Using VASP, the formation energy and effective hole mass of the 9 crystals of three elements collected in this table were computed with r2SCAN+D4. The mean atomic mass is not a calculated result but follows directly from the chemical formula.

```
crystal   structure  formation energy (eV/atom)  mean atomic mass (u)  hole mass (mₑ)
K4ICl3        Pm-3m                     -2.1070                 48.71             1.3
CsCN           Amm2                     -0.4334                 52.98             1.9
Al4SbAs3       Amm2                     -0.4811                 56.81             0.3
Ag3PO3          R3c                     -1.0114                 57.51             0.6
Cu2ICl         P4mm                     -0.4171                 72.36             0.9
Si2Te3S          Cm                     -0.2181                 78.50             1.4
MgZn3Te4       P3m1                     -0.6625                 91.36             0.3
CdHgS2        P-4m2                     -0.5258                 94.28             0.2
BiSbTe3        P2/m                     -0.2031                142.71             0.2
```

Moving to entries with a larger effective hole mass, one usually finds that the mean atomic mass is lower. Compared with Al4SbAs3, Si2Te3S has a larger effective hole mass (1.4 mₑ vs. 0.3 mₑ) and still a higher mean atomic mass (78.50 u vs. 56.81 u), contrary to the trend.